Computed maximum gap near the Fermi level and distance to the site's neighbours of point defects in crystals that contain antimony

The values below were calculated, not measured. They cover maximum gap near the Fermi level and distance to the site's neighbours for 14 point defects in crystals that contain antimony and were obtained with PBE in the unnamed code.

```
crystal	crystal structure	defect	max. gap near the Fermi level (eV)	mean distance to neighbours (Å)
GaSb3Te2Se4	–	P-doped, sheet, cell of 20 atoms	0.60	2.404
Bi3SbTe6	–	Mn-doped, sheet, cell of 20 atoms	0.45	2.855
Sb4Te3Se2S	–	As-doped, sheet, cell of 20 atoms	0.40	2.947
AlGaSbAs	R3m	Si-doped, +0.8% biaxial strain in the (0001) plane, cell of 28 atoms	0.41	2.474
BaSb2O6	P-31m	Ca-doped, cell of 54 atoms	2.84	2.603
Al4SbAsP2	Pm	8.33% Si	0.59	2.440
GeSb2Te4	R3m	I-doped, cell of 28 atoms	0.23	3.228
Sb2Te3	–	8.33% As, sheet	0.68	3.019
KBa4Sb3O	Fmmm	Sr-doped, cell of 36 atoms	1.03	2.401
K2Al2Sb2O7	P-3m1	Sn-doped, cell of 26 atoms	2.37	1.981
NaLiNbSbO6	R3	Ti-doped, cell of 40 atoms	2.60	1.994
CaSb2O6	P-31m	Ge-doped, cell of 72 atoms	2.61	1.934
ZnSb2O4	P4_2/mbc	Cu-doped, cell of 28 atoms	0.98	2.158
Al4SbAs2P	P-42m	Te-doped, cell of 32 atoms	0.67	2.747
```

Where the distance to the site's neighbours was larger, the maximum gap near the Fermi level was mostly smaller. Ca-doped BaSb2O6 and Cu-doped ZnSb2O4 did not fit the tendency. Ca-doped BaSb2O6 had the larger distance to the site's neighbours, 2.603 Å against 2.158 Å, and still the larger maximum gap near the Fermi level, 2.84 eV against 0.98 eV. Likewise, Sb2Te3 with 8.33% As had a larger distance to the site's neighbours than Si-doped AlGaSbAs (3.019 Å against 2.474 Å), while the maximum gap near the Fermi level of Sb2Te3 with 8.33% As (0.68 eV) was larger than that of Si-doped AlGaSbAs (0.41 eV). The largest distance to the site's neighbours was found for I-doped GeSb2Te4, at 3.228 Å. The smallest distance to the site's neighbours was that of Ge-doped CaSb2O6, at 1.934 Å.